## Results for crystals of four elements: Poisson's ratio and bulk modulus

This table gives computed Poisson's ratio and bulk modulus for 13 crystals of four elements. The calculations used PET-MAD-S 1.6 as implemented in UPET.

| crystal | Poisson's ratio | bulk modulus (GPa) |
|---|---|---|
| Si9GePb2C12 (P3m1) | 0.20 | 195.49 |
| LuYB4C4 (P4/m) | 0.24 | 162.08 |
| ZrTi2WSi8 (Amm2) | 0.25 | 140.13 |
| Ti2VCN2 (C2/m) | 0.26 | 269.79 |
| TaMo2CN2 (P-6m2) | 0.26 | 286.26 |
| Na4WMoO8 (F-43m) | 0.27 | 58.41 |
| B4As2PN (R3m) | 0.29 | 169.80 |
| CaAl4PbTe8 (P422) | 0.29 | 28.37 |
| Li3AgB4C4 (P2/m) | 0.31 | 149.23 |
| Pd4Sb4Te3Se (R3) | 0.33 | 74.02 |
| In4AsP2N (P-42m) | 0.33 | 75.27 |
| Mg2Cd4HgSe7 (R3m) | 0.35 | 48.19 |
| Cd3HgTe2Se2 (P3m1) | 0.36 | 41.56 |

- Crystals with a higher Poisson's ratio tend to have a lower bulk modulus. The trend is not strict.
- The trend does not hold for B4As2PN and ZrTi2WSi8. B4As2PN has a Poisson's ratio of 0.29, which is higher than the 0.25 of ZrTi2WSi8. Its bulk modulus of 169.80 GPa is still higher than the 140.13 GPa of ZrTi2WSi8.
- At 0.36, Cd3HgTe2Se2 shows the highest Poisson's ratio of the set. Si9GePb2C12 shows the lowest, with 0.20.
- Averaged over the 3 crystals that contain selenium, the Poisson's ratio is 0.35. The other crystals give a mean of 0.27.